## Calculated transverse speed of sound, minimum optical phonon frequency and Poisson's ratio of crystals of two elements

For 10 crystals of two elements, the transverse speed of sound, minimum optical phonon frequency and Poisson's ratio were calculated with PET-MAD-S 1.6 using UPET 0.3.1, and the results are gathered in the following table.

```
crystal  structure  transverse speed of sound (km/s)  min. optical phonon at Γ (cm⁻¹)  Poisson's ratio
Ag2Pt3        C2/m                               1.6                            79.31             0.38
Al2Sn         Immm                               1.6                            75.00             0.41
Mg2Pb    CdI2 type                               1.7                            63.06             0.32
WSe3     ReO3 type                               1.9                           −75.69             0.37
Ti3W5        Im-3m                               2.1                           120.20             0.37
NbW3          Cmmm                               2.5                            87.03             0.29
LaH2      fluorite                               2.7                           817.28             0.21
Ge3C         P-4m2                               3.3                           123.64             0.25
WSi2        I4/mmm                               4.2                           273.98             0.16
GaN       wurtzite                               4.2                           142.10             0.26
```

The highest minimum optical phonon frequency in the table is found for LaH2, namely 817.28 cm⁻¹, and the lowest for WSe3, namely −75.69 cm⁻¹. The transverse speed of sound and the minimum optical phonon frequency broadly move together in this set, so that crystals with a higher transverse speed of sound mostly show a higher minimum optical phonon frequency as well. An exception can be seen in WSe3 compared with Ag2Pt3, since WSe3 has a higher transverse speed of sound (1.9 km/s as opposed to 1.6 km/s) but a lower minimum optical phonon frequency (−75.69 cm⁻¹ as opposed to 79.31 cm⁻¹). A further exception is found for GaN and LaH2. Of the two, GaN has the higher transverse speed of sound (4.2 km/s against 2.7 km/s), yet its minimum optical phonon frequency of 142.10 cm⁻¹ is lower than the 817.28 cm⁻¹ of LaH2. In the table of phonon frequencies, a negative entry denotes an imaginary frequency, which shows that the structure is not stable in the form considered here.